# Table of mean nearest-neighbour distance and density for crystals that contain molybdenum

For 17 crystals that contain molybdenum, the table gives the mean nearest-neighbour distance and density as we calculate them with r2SCAN, using VASP. We take the mean atomic mass from the formula, not from the calculations.

| crystal | structure | mean atomic mass (u) | mean nearest-neighbour distance (Å) | density (g/cm³) |
|---|---|---|---|---|
| W3Mo5N8 | P-6m2 | 71 | 2.16 | 11.765 |
| TaMoN2 | P-6m2 | 76 | 2.21 | 12.061 |
| Ag2Mo5 | Fmmm | 99 | 2.69 | 10.273 |
| Mo6BC3 | Amm2 | 62 | 2.27 | 9.276 |
| TaNb3Mo2C3 | P3m1 | 76 | 2.16 | 9.394 |
| WMoSi4 | P4/mmm | 65 | 2.59 | 8.097 |
| ZrMo2N3 | Cmc2_1 | 54 | 2.18 | 8.335 |
| Ti3NbMoN5 | I4mm | 40 | 2.12 | 6.736 |
| Nb2MoN3 | C2/m | 54 | 2.15 | 8.401 |
| Nb4WMo3 | P4/mmm | 105 | 2.79 | 10.471 |
| NbMo7 | C2/m | 96 | 2.74 | 9.930 |
| Ta3Nb4W2Mo | Amm2 | 138 | 2.77 | 13.251 |
| MgAlMo4 | C2/m | 73 | 2.68 | 7.456 |
| NbMo3C2N2 | P3m1 | 54 | 2.17 | 8.588 |
| Ba2MoO4 | I4/mmm | 62 | 2.23 | 6.645 |
| TaWMo2Si8 | Pmmm | 65 | 2.61 | 7.912 |
| TiTaWMo | Pmmn | 127 | 2.71 | 12.885 |

The mean nearest-neighbour distance ranges from 2.12 Å for Ti3NbMoN5 to 2.79 Å for Nb4WMo3. The mean atomic mass tends to rise with the mean nearest-neighbour distance: where the mean nearest-neighbour distance is larger, the mean atomic mass is mostly higher too. Mo6BC3 and TaNb3Mo2C3 go against this tendency: Mo6BC3 has the larger mean nearest-neighbour distance (2.27 Å against 2.16 Å), yet its mean atomic mass is lower, 62 u against 76 u.